# Calculated density and elastic constant C33 of crystals that contain platinum

For 6 crystals that contain platinum, the table reports the density and elastic constant C33 as calculated with PBEsol in VASP 6.6.1.

| crystal | structure | density (g/cm³) | C33 (GPa) |
|---|---|---|---|
| Cs2PtGe2 | P-3m1 | 4.5 | 182 |
| Al3NiPt | P3m1 | 7.5 | 309 |
| Al4CoPtRu2 | P4/mmm | 9.0 | 360 |
| CuPt | R-3m | 16.0 | 362 |
| NiPt2Re | P4/mmm | 19.1 | 445 |
| VPt | P4/mmm | 14.8 | 457 |

No crystal here exceeds NiPt2Re in density (19.1 g/cm³), and none falls below Cs2PtGe2 (4.5 g/cm³). A higher density generally goes along with a higher elastic constant C33 in this table, although the trend is not strict. CuPt runs against this trend. Its density is higher than that of VPt (16.0 g/cm³ against 14.8 g/cm³), yet its elastic constant C33 is lower (362 GPa against 457 GPa).